### On the change in volume per atom, density of states near the Fermi level, maximum atomic spin moment and distance to the site's neighbours of point defects in crystals that contain aluminium

Each of the 8 point defects in crystals that contain aluminium in the table has been treated with PBE in VASP 6.6.1, and the change in volume per atom, density of states near the Fermi level, maximum atomic spin moment and distance to the site's neighbours given there are the results of these calculations.

```
crystal      crystal structure                      defect  change in volume (%)  DOS within 0.4 eV of the Fermi level (states/eV per atom)  max. spin moment of an atom (μB)  mean distance to neighbours (Å)
AlCu                      R-3m  Fe-doped, cell of 32 atoms                  -1.8                                                        0.4                             1.997                             2.65
Mn2Al5                  P4/mbm                      25% Zn                   3.0                                                        0.5                             2.046                             2.78
Al2CoNi                 P4/mmm  Fe-doped, cell of 32 atoms                  -0.3                                                        0.5                             0.557                             2.46
Mn2AlInGe2                P4mm                    12.5% Si                  -1.1                                                        0.5                             2.223                             2.67
AlMo3                    Pm-3n                    12.5% Mn                  -0.1                                                        0.5                             2.800                             2.76
Al6Co3AgRu2              P-3m1                    16.7% Cd                   5.4                                                        0.6                             0.736                             2.94
Al2CoMo                 P4/mmm  Fe-doped, cell of 32 atoms                  -0.9                                                        0.6                             2.544                             2.75
TiAl4Cu                 P4/nmm   V-doped, cell of 24 atoms                  -1.4                                                        0.7                             0.005                             2.64
```

Where the change in volume per atom is larger, the distance to the site's neighbours is usually larger too. A comparison of Fe-doped Al2CoNi with Fe-doped AlCu runs the other way. With -0.3 % against -1.8 %, the change in volume per atom of Fe-doped Al2CoNi is larger, while its distance to the site's neighbours, 2.46 Å against 2.65 Å, is smaller. No crystal in the table exceeds Al6Co3AgRu2 with 16.7% Cd in distance to the site's neighbours (2.94 Å), and none falls below Fe-doped Al2CoNi (2.46 Å).